# The mean nearest-neighbour distance, density of states near the Fermi level and density of crystals that contain nitrogen, as calculated

The following table holds calculated values of the mean nearest-neighbour distance, density of states near the Fermi level and density for 9 crystals that contain nitrogen. The calculations were done with PBE in CP2K. Unlike the other columns, the mean atomic mass follows from the formula and not from the calculations.

| crystal | structure | mean nearest-neighbour distance (Å) | DOS within 0.2 eV of the Fermi level (states/eV per atom) | density (g/cm³) | mean atomic mass (u) |
|---|---|---|---|---|---|
| YSc2N3 | P-3m1 | 2.311 | 0.0 | 4.855 | 37 |
| HfTi2N3 | Immm | 2.152 | 0.4 | 8.443 | 53 |
| NbMo2CN2 | I4mm | 2.099 | 0.5 | 8.236 | 54 |
| InAsN2 | P-4m2 | 2.136 | 0.2 | 5.895 | 54 |
| Nb2Ru3N5 | R-3m | 2.160 | 0.7 | 9.056 | 56 |
| Hf2Ti3N5 | Immm | 2.152 | 0.4 | 9.054 | 57 |
| Sb4N5 | I4/m | 2.184 | 0.3 | 6.533 | 62 |
| ZrHf2TiN4 | Cmmm | 2.214 | 0.4 | 10.218 | 69 |
| In4As2PN | R3m | 2.476 | 0.1 | 5.327 | 82 |

Of all crystals listed, ZrHf2TiN4 has the highest density, at 10.218 g/cm³, and YSc2N3 the lowest, at 4.855 g/cm³. The density of states near the Fermi level and the density broadly rise together: the crystals with a higher density of states near the Fermi level mostly have a higher density.

This does not hold for NbMo2CN2 and Hf2Ti3N5. The density of states near the Fermi level of NbMo2CN2 is higher (0.5 states/eV per atom against 0.4 states/eV per atom), but its density is lower, at 8.236 g/cm³ against 9.054 g/cm³. A mean density of 9.238 g/cm³ is found for the 3 crystals that contain titanium, compared with 6.650 g/cm³ for the rest.